**Calculated gap between filled and empty levels, distance to the site's neighbours and change in volume per atom of point defects in crystals that contain nitrogen**

The table below gives the gap between filled and empty levels, distance to the site's neighbours and change in volume per atom of 6 point defects in crystals that contain nitrogen. All values were calculated with r2SCAN0 in the unnamed code.

```
crystal    crystal structure                      defect  gap between filled and empty levels (eV)  mean distance to neighbours (Å)  change in volume (%)
Mg2PN3                Cmc2_1  In-doped, cell of 48 atoms                                     2.008                             2.30                 1.832
Mg3BN3              P6_3/mmc                    16.7% Ge                                     2.356                             1.74                 2.097
SiGe4SnN8                I-4  In-doped, cell of 28 atoms                                     2.616                             2.09                 3.233
CuPN2                  I-42d  Cl-doped, cell of 32 atoms                                     2.808                             2.15                 5.990
Y2C3N6                  C2/m                    16.7% As                                     2.966                             1.78                26.249
CuBC4N4                P-43m   P-doped, cell of 40 atoms                                     4.969                             1.52                 2.619
```

The gap between filled and empty levels ranges from 2.008 eV for In-doped Mg2PN3 to 4.969 eV for P-doped CuBC4N4. As a rule, the change in volume per atom is larger where the gap between filled and empty levels is larger, though the rule is not strict. The tendency does not hold for P-doped CuBC4N4 and Cl-doped CuPN2. With 4.969 eV against 2.808 eV, P-doped CuBC4N4 has the larger gap between filled and empty levels, but with 2.619 % against 5.990 %, its change in volume per atom is smaller.